The table lists the distance to the site's neighbours and change in volume per atom of 17 vanadium-doped crystals, calculated with SevenNet-0 in SevenNet 0.13.0.

<table>
<tr><th>crystal</th><th>crystal structure</th><th>defect</th><th>mean distance to neighbours (Å)</th><th>change in volume (%)</th></tr>
<tr><td>Ba4Ti2PtO10</td><td>Cmce</td><td>V-doped, cell of 34 atoms</td><td>1.90</td><td>-0.6</td></tr>
<tr><td>LiTaO3</td><td>R3c</td><td>V-doped, cell of 70 atoms</td><td>1.94</td><td>-0.6</td></tr>
<tr><td>Li2NbOsO6</td><td>R-3</td><td>V-doped, cell of 40 atoms</td><td>1.95</td><td>-1.3</td></tr>
<tr><td>BaSr2Ti3O9</td><td>P-3m1</td><td>V-doped, cell of 30 atoms</td><td>1.97</td><td>-0.4</td></tr>
<tr><td>SrHfTiPbO6</td><td>I-4</td><td>V-doped, cell of 40 atoms</td><td>1.98</td><td>-0.2</td></tr>
<tr><td>HfTi3O8</td><td>C222</td><td>V-doped, cell of 36 atoms</td><td>1.98</td><td>0.0</td></tr>
<tr><td>TaIrO4</td><td>Pmn2_1</td><td>V-doped, cell of 24 atoms</td><td>2.09</td><td>-1.4</td></tr>
<tr><td>Zr3GeO8</td><td>I-42m</td><td>V-doped, cell of 24 atoms</td><td>2.16</td><td>-2.9</td></tr>
<tr><td>Zr2HfTi2NbN6</td><td>Amm2</td><td>V-doped, cell of 24 atoms</td><td>2.17</td><td>-2.6</td></tr>
<tr><td>Nb2MoN3</td><td>P-6m2</td><td>V-doped, cell of 24 atoms</td><td>2.19</td><td>-1.3</td></tr>
<tr><td>ZrTi2CN2</td><td>I4/mmm</td><td>V-doped, cell of 30 atoms</td><td>2.20</td><td>-0.4</td></tr>
<tr><td>ZrN</td><td>I4/mmm</td><td>V-doped, +3% biaxial strain in the (001) plane, cell of 32 atoms</td><td>2.31</td><td>-0.8</td></tr>
<tr><td>AlMoB</td><td>Cmcm</td><td>V-doped, cell of 30 atoms</td><td>2.32</td><td>-0.4</td></tr>
<tr><td>MoSi2</td><td>Fmmm</td><td>V-doped, +0.75% biaxial strain in the (110) plane, cell of 27 atoms</td><td>2.60</td><td>-0.6</td></tr>
<tr><td>WSi2</td><td>P6_222</td><td>V-doped, cell of 27 atoms</td><td>2.60</td><td>-0.6</td></tr>
<tr><td>CdTe</td><td>wurtzite</td><td>V-doped, cell of 36 atoms</td><td>2.67</td><td>-1.2</td></tr>
<tr><td>WMo</td><td>Pmm2</td><td>V-doped, cell of 32 atoms</td><td>2.71</td><td>-0.5</td></tr>
</table>

The distance to the site's neighbours is largest for V-doped WMo, at 2.71 Å, and smallest for V-doped Ba4Ti2PtO10, at 1.90 Å. No clear relation between the change in volume per atom and the distance to the site's neighbours is apparent in the table. For the 8 crystals that contain oxygen, the distance to the site's neighbours averages 2.00 Å. The remaining crystals average 2.42 Å.